**Calculated volume per atom, density and formation energy of crystals of three elements**

In this section we turn to 6 crystals of three elements, whose volume per atom, density and formation energy were calculated with PET-OMat-S using UPET 0.3.1 and are set out in the table below.

```json
[
  {"crystal": "CsTaS3", "structure": "P6_3mc", "volume per atom (Å³)": 30.1, "density (g/cm³)": 4.53, "formation energy (eV/atom)": -1.1730},
  {"crystal": "Hf3MoN2", "structure": "Amm2", "volume per atom (Å³)": 14.6, "density (g/cm³)": 12.48, "formation energy (eV/atom)": -1.0505},
  {"crystal": "Ag2IBr", "structure": "P4/mmm", "volume per atom (Å³)": 27.1, "density (g/cm³)": 6.48, "formation energy (eV/atom)": -0.3540},
  {"crystal": "NbAgN2", "structure": "R-3m", "volume per atom (Å³)": 12.8, "density (g/cm³)": 7.42, "formation energy (eV/atom)": -0.1501},
  {"crystal": "In3Au12Sb", "structure": "Fmm2", "volume per atom (Å³)": 19.1, "density (g/cm³)": 15.34, "formation energy (eV/atom)": -0.1003},
  {"crystal": "Fe3Ni3Pt", "structure": "R3m", "volume per atom (Å³)": 12.1, "density (g/cm³)": 10.53, "formation energy (eV/atom)": 0.0076}
]
```

The largest volume per atom in the table belongs to CsTaS3 and the smallest to Fe3Ni3Pt, the two values being 30.1 Å³ and 12.1 Å³. Comparing the volume per atom with the formation energy, one finds that a larger volume per atom goes with a lower formation energy in most of the table. Compare Ag2IBr and Hf3MoN2. Although the volume per atom of Ag2IBr is larger (27.1 Å³ against 14.6 Å³), its formation energy (-0.3540 eV/atom) is higher than the -1.0505 eV/atom of Hf3MoN2.